The table lists band gap and bulk modulus for 6 crystals that contain tin, calculated with PBEsol in the unnamed code. Unlike the other columns, the mean atomic mass needs no calculation: the formula fixes it.

| crystal | structure | mean atomic mass (u) | band gap (eV) | bulk modulus (GPa) |
|---|---|---|---|---|
| SnClF | Pnma | 57.72 | 3.17 | 14 |
| SrSnO3 | Pm-3m | 50.87 | 1.38 | 157 |
| SnS | Cmcm | 75.38 | 0.03 | 41 |
| Pt3Sn | Pm-3m | 175.99 | 0.00 | 230 |
| Nb2SnC | P6_3/mmc | 79.13 | 0.00 | 177 |
| SnCl | P6_3mc | 77.08 | 0.00 | 37 |

As a rule, though not without exceptions, a crystal with a larger band gap has a lower mean atomic mass. Not every pair follows this. For SnClF the band gap is 3.17 eV, for SrSnO3 it is 1.38 eV, yet the mean atomic mass of SnClF, at 57.72 u, is higher than the 50.87 u of SrSnO3.